**Crystals of space group P4/mmm: calculated volume per atom, minimum optical phonon frequency and density of states near the Fermi level**

For 6 crystals of space group P4/mmm, the volume per atom, minimum optical phonon frequency and density of states near the Fermi level were calculated with vdW-DF-C09 using SIESTA, and the values are given below.

| crystal | volume per atom (Å³) | min. optical phonon at Γ (cm⁻¹) | DOS within 0.2 eV of the Fermi level (states/eV per atom) |
|---|---|---|---|
| PtRu | 14.237 | 157.8 | 1.36 |
| V2CN | 8.707 | 199.5 | 0.64 |
| InNiAu2 | 16.417 | 65.4 | 0.55 |
| BaPd2Sb2 | 25.000 | 53.2 | 0.39 |
| TaAlRu2 | 14.549 | 139.5 | 0.23 |
| PdPt | 14.829 | 142.9 | 1.79 |

Crystals with a higher minimum optical phonon frequency tend to have a smaller volume per atom. This tendency is not followed by PdPt and TaAlRu2. Although PdPt has the higher minimum optical phonon frequency (142.9 cm⁻¹, compared with 139.5 cm⁻¹ for TaAlRu2), its volume per atom of 14.829 Å³ is larger than the 14.549 Å³ of TaAlRu2.